This entry gives distance to the site's neighbours, change in volume per atom and substitution energy for 14 bismuth-doped crystals. The values come from SevenNet-l3i5+D3(BJ) calculations in SevenNet.

```
crystal	crystal structure	defect	mean distance to neighbours (Å)	change in volume (%)	substitution energy (eV)
GeSn3O8	Immm	Bi-doped, cell of 24 atoms	2.18	3.0	2.691
HfTi3O8	Cm	Bi-doped, cell of 36 atoms	2.21	3.9	6.570
ZnBeO2	I-42d	Bi-doped, cell of 32 atoms	2.22	3.6	3.374
Al4TeSe2S	P3m1	Bi-doped, cell of 32 atoms	2.73	-0.2	2.323
Cu2ZnSnSe4	I-4	Bi-doped, cell of 32 atoms	2.76	1.0	0.644
Mo2Te3Se	P3m1	Bi-doped, cell of 24 atoms	2.76	1.8	1.569
Mo2Se3S	P3m1	Bi-doped, cell of 24 atoms	2.77	6.0	3.896
PtSeS	P3m1	Bi-doped, cell of 24 atoms	2.80	3.6	0.652
CdCu2SiSe4	I-4	Bi-doped, cell of 32 atoms	2.81	1.6	1.158
Mo4Te3Se5	P3m1	Bi-doped, cell of 36 atoms	2.82	0.4	0.972
Sn4Se5S3	Pm	Bi-doped, cell of 24 atoms	2.86	1.9	1.104
KMgAs	Pmmn	Bi-doped, −3% biaxial strain in the (100) plane, cell of 24 atoms	2.91	1.8	2.045
MoTeSe	P-6m2	Bi-doped, cell of 24 atoms	2.98	5.1	2.916
ZrHfSeS3	P3m1	Bi-doped, cell of 24 atoms	3.02	0.3	2.769
```

Sorting by distance to the site's neighbours does not put the substitution energy in any clear order. Similar distance to the site's neighbours does not mean similar substitution energy here. Bi-doped GeSn3O8 and Bi-doped HfTi3O8 have 2.18 Å and 2.21 Å, but 2.691 eV and 6.570 eV. Crystals that contain oxygen number 3. On average their distance to the site's neighbours is 2.20 Å. For the remaining crystals it is 2.84 Å. All defects are neutral. Energies refer to exchange of atoms with the pure elements.